## Crystals that contain oxygen: mean nearest-neighbour distance and density

Using SevenNet-0+D3(BJ) as implemented in SevenNet 0.13.0, the mean nearest-neighbour distance and density were calculated for 11 crystals that contain oxygen. The results are shown below. Keep in mind that the mean atomic mass needs no calculation of this kind, since the formula alone fixes it.

```
crystal     structure  mean atomic mass (u)  mean nearest-neighbour distance (Å)  density (g/cm³)
SiCO4            F222                  17.3                                 1.45              2.7
CaCO3            Pnma                  20.0                                 1.51              2.6
MgZn3O4            Cm                  35.6                                 1.98              4.9
MgCdHgO3           Cm                  64.2                                 2.08              7.0
ZnO          P4_2/mnm                  40.7                                 1.96              5.3
TiSnPb2O6       Fm-3m                  67.7                                 2.15              8.6
Au2SO4           Fddd                  70.0                                 1.66              7.0
SiO2           C222_1                  20.0                                 1.62              2.3
Li6Hf2O7         C2/c                  34.0                                 2.00              5.6
Rh2O3            R-3c                  50.8                                 2.04              7.8
BaSrZrSnO6   P4_2/mmc                  53.1                                 2.24              6.1
```

The largest mean nearest-neighbour distance in the table is that of BaSrZrSnO6, at 2.24 Å. At the other end stands SiCO4, with 1.45 Å. If we order the crystals by mean nearest-neighbour distance, the density mostly increases along the list as well. A case that runs against it is BaSrZrSnO6, whose mean nearest-neighbour distance of 2.24 Å exceeds the 2.04 Å of Rh2O3, while its density of 6.1 g/cm³ is lower than the value for Rh2O3, 7.8 g/cm³.